### Minimum optical phonon frequency and mean nearest-neighbour distance computed for crystals of space group Pmm2 that contain lead

The table lists minimum optical phonon frequency and mean nearest-neighbour distance for 11 crystals of space group Pmm2 that contain lead, calculated with PET-OMAD-S in UPET 0.3.1.

```
crystal    min. optical phonon at Γ (cm⁻¹)  mean nearest-neighbour distance (Å)
Si3SnPbC3                               75                                 2.08
Si3Ge3PbC                               71                                 2.18
AlCu6Pb                                 82                                 2.54
GaCu6Pb                                 68                                 2.54
Ge2SnPb                                 34                                 2.62
TaGe2Pb                                -78                                 2.65
HgPbTeS                                 34                                 2.73
Pb3SbP                                  30                                 2.91
SnPbTeS                               -120                                 2.93
CdPbTeS                                -99                                 2.93
Pb4Te2SeS                              -64                                 3.04
```

Of all entries, AlCu6Pb reaches the highest minimum optical phonon frequency (82 cm⁻¹), while SnPbTeS has the lowest (-120 cm⁻¹). As a rule, the entries with larger mean nearest-neighbour distances show lower minimum optical phonon frequencies. Pb3SbP and TaGe2Pb go against this: Pb3SbP has the larger mean nearest-neighbour distance (2.91 Å against 2.65 Å), yet its minimum optical phonon frequency is higher, 30 cm⁻¹ against -78 cm⁻¹. A negative frequency in this table is an imaginary frequency. It shows that the crystal is not stable in the structure used here. These results say nothing about whether each crystal can be made. Some exist only on paper so far.